This table covers 18 crystals that contain tungsten. It gives their band gap and effective hole mass, calculated with r2SCAN+rVV10. The program was VASP 6.6.1. The geometries come from an earlier relaxation with PBE+D3(BJ). Mean atomic mass comes from the chemical formula alone, not from the calculations.

```
crystal       structure  mean atomic mass (u)  band gap (eV)  hole mass (mₑ)
W4SeS7               Cm                    87            1.0            0.62
WSeS               Imm2                    98            0.9            0.70
W3MoSe8            Imm2                   107            0.9            0.81
W4Se5S3              Pm                   102            0.9            0.70
W2Se3S             P3m1                   106            0.9            0.72
WMoO4                Cm                    57            0.9            0.49
WSeS             P6_3mc                    98            0.9            0.67
WMo3S8             Imm2                    61            0.9            0.67
WMo3S8            P-6m2                    61            0.9            0.67
WMoSe4             Pmma                    99            0.9            0.84
W3MoTe4Se4           Pm                   123            0.8            1.07
WMo2Se3S3            Cm                    79            0.8            0.69
W2TeS3           Pmn2_1                    99            0.8            0.79
WMoTeSe3         Pmn2_1                   107            0.8            1.01
W3MoTeSe4S3          Pm                    99            0.8            0.83
W3MoTe2Se4S2         Pm                   107            0.7            0.88
WMoTe2Se2          P3m1                   115            0.7            0.96
W4Te3S5              Pm                   107            0.5            0.74
```

In most cases a higher mean atomic mass goes with a larger effective hole mass. This is a tendency, not a law. Compare W4Te3S5 and WMoSe4. The mean atomic mass of W4Te3S5 is higher: 107 u against 99 u. But its effective hole mass is smaller: 0.74 mₑ against 0.84 mₑ.

Split the table. The 7 crystals that contain tellurium average 0.90 mₑ in effective hole mass. The others average 0.69 mₑ. The effective hole mass ranges from 0.49 mₑ for WMoO4 to 1.07 mₑ for W3MoTe4Se4. A close mean atomic mass does not imply a close effective hole mass. For W2Se3S the values are 106 u and 0.72 mₑ. For WMoTeSe3 they are 107 u and 1.01 mₑ.